Computed maximum atomic spin moment and maximum gap near the Fermi level for point defects in crystals that contain oxygen

The following table holds maximum atomic spin moment and maximum gap near the Fermi level of 9 point defects in crystals that contain oxygen, as computed with r2SCAN+rVV10 in the unnamed plane-wave code. We take structures that were relaxed beforehand with PBEsol, not with the method of these calculations.

| crystal | crystal structure | defect | max. spin moment of an atom (μB) | max. gap near the Fermi level (eV) |
|---|---|---|---|---|
| NiSb2O4 | P4_2/mbc | Ni vacancy, cell of 27 atoms | 1.6 | 0.6 |
| KBe2BO3F2 | R32 | B vacancy, cell of 35 atoms | 0.8 | 4.0 |
| HfTiO4 | C2/m | H interstitial, cell of 37 atoms | 0.5 | 3.6 |
| MgZn4Cd3O8 | Cm | Zn vacancy (site 1 of 3), cell of 31 atoms | 0.4 | 0.9 |
| ZnO | P4_2/mnm | P-doped, +3% biaxial strain in the (001) plane, cell of 32 atoms | 0.2 | 0.5 |
| GaInO3 | C2/m | 25% Zn | 0.2 | 2.0 |
| Si2GeSnO8 | C2 | Sb-doped, cell of 48 atoms | 0.2 | 1.9 |
| SiO2 | P6_322 | Al-doped, cell of 36 atoms | 0.1 | 5.8 |
| Li3AsO4 | Pmn2_1 | F-doped, cell of 32 atoms | 0.1 | 2.0 |

The maximum atomic spin moment and the maximum gap near the Fermi level vary here without any clear connection. The maximum gap near the Fermi level spans from 0.5 eV for P-doped ZnO to 5.8 eV for Al-doped SiO2.